Electron affinity, ionisation energy and minimum direct gap for a set of films with (11-20) faces

The table lists 15 films with (11-20) faces. For each one it gives the electron affinity, ionisation energy and minimum direct gap. All values were calculated with LDA in GPAW 26.7.0. Before these calculations, the structures had been relaxed with PBE.

```
crystal            crystal structure    film  electron affinity (eV)  ionisation energy (eV)  minimum direct gap (eV)
ZnHg2SeS2(11-20)                P3m1   8.3 Å                    4.99                     5.9                      0.9
GaInAsP(11-20)                  P3m1   6.2 Å                    4.61                     5.6                      1.3
GaInAsN(11-20)                  P3m1   7.4 Å                    4.54                     4.9                      0.6
AlGaBiAs(11-20)                  R3m  10.8 Å                    4.53                     4.7                      0.2
Sn3Te2Se(11-20)                P-3m1   8.9 Å                    4.26                     4.8                      0.6
GeSnTeS(11-20)                   R3m   8.3 Å                    4.21                     5.0                      1.0
GaAlP2(11-20)                   P3m1   9.7 Å                    4.20                     5.8                      1.7
Al2O3(11-20)                     R-3   9.7 Å                    4.17                     7.7                      3.6
Al2PN(11-20)                     R3m   7.0 Å                    4.10                     5.4                      1.3
AlGaSbP(11-20)                   R3m   4.1 Å                    3.98                     5.6                      1.7
AlP(11-20)                  wurtzite  11.7 Å                    3.96                     5.8                      1.9
MgCd2Te2Se(11-20)               P3m1   4.5 Å                    3.78                     5.9                      2.1
TiHgN2(11-20)                   P3m1   5.1 Å                    3.67                     5.0                      1.5
MgZnSeS(11-20)                  P3m1   4.0 Å                    3.64                     6.6                      3.0
CaGa2Sb2(11-20)                 R-3m   4.4 Å                    3.64                     4.4                      0.9
```

There is a clear trend. A larger minimum direct gap tends to come with a higher ionisation energy. A few crystals may break it. Not every crystal fits. TiHgN2(11-20) has a larger minimum direct gap than ZnHg2SeS2(11-20), 1.5 eV against 0.9 eV. Yet its ionisation energy is lower, 5.0 eV against 5.9 eV. Split the table in two. The 3 crystals that contain arsenic average 0.7 eV in minimum direct gap, the rest 1.7 eV. The minimum direct gap ranges from 0.2 eV for AlGaBiAs(11-20) up to 3.6 eV for Al2O3(11-20).